Work function and density of states near the Fermi level of films that contain germanium

This table contains calculated values of the work function and density of states near the Fermi level for 12 films that contain germanium. The calculations were made with SCAN in GPAW. Relaxation of the crystal structures had been carried out with PBE in advance.

```
crystal         crystal structure                     film  work function (eV)  DOS within 0.2 eV of the Fermi level (states/eV per atom)
YGe(010)                     Cmcm                   21.5 Å               2.620                                                      0.506
BaPtGe(001)                 P2_13                   13.7 Å               3.004                                                      0.405
NaAlGe(100)                P4/nmm                    6.3 Å               3.725                                                      0.292
LiInAgGe(110)                   –   9 Å, In at the surface               3.821                                                      0.249
ZrPtGe2(010)               Pmn2_1                   12.5 Å               3.856                                                      0.487
YAuGe(11-20)               P6_3mc                    6.7 Å               4.297                                                      0.563
LiAg2Ge(110)                    –   9 Å, Ag at the surface               4.312                                                      0.307
WSiGe(110)                      –   9 Å, Ge at the surface               4.478                                                      0.560
W3Si4Ge2(001)                   –  12 Å, Ge at the surface               4.651                                                      0.507
CoAuGe2(100)               Pmn2_1                    7.3 Å               4.705                                                      0.522
Ta5Ge2As3(100)                  –   9 Å, Ge at the surface               4.765                                                      0.599
PtW2Si2Ge(110)                  –   9 Å, Pt at the surface               5.096                                                      0.606
```

Where the density of states near the Fermi level is higher, the work function is usually larger too. This does not hold for YGe(010) and LiInAgGe(110). The density of states near the Fermi level of YGe(010) is higher, 0.506 states/eV per atom against 0.249 states/eV per atom, while its work function is smaller, 2.620 eV against 3.821 eV. A mean work function of 4.742 eV is found for the 3 crystals that contain silicon, compared with 3.901 eV for the rest.